### Calculated maximum zone-centre phonon frequency without LO shift and Young's modulus of crystals of space group Cmmm that contain oxygen

Listed here are 7 crystals of space group Cmmm that contain oxygen with their maximum zone-centre phonon frequency without LO shift and Young's modulus, all calculated at the PET-OMat-S level using UPET 0.3.1.

```
crystal    max. phonon at Γ, no LO shift (cm⁻¹)  Young's modulus (GPa)
SrCo2O3                                   608.4                  138.8
MnSnO4                                    710.5                  198.6
NbBiO4                                    716.5                  160.1
TiMnO4                                    740.4                  209.2
TiNbMn2O8                                 740.9                  234.0
MnGeO4                                    757.5                  176.9
MnSiO4                                    811.7                  314.9
```

At the top end, MnSiO4 reaches a Young's modulus of 314.9 GPa, and at the bottom end SrCo2O3 has 138.8 GPa. The Young's modulus generally follows the maximum zone-centre phonon frequency without LO shift: where one is higher, the other is usually higher. One exception is MnGeO4, whose maximum zone-centre phonon frequency without LO shift of 757.5 cm⁻¹ is higher than the 740.4 cm⁻¹ of TiMnO4, whilst its Young's modulus, 176.9 GPa, is lower than 209.2 GPa.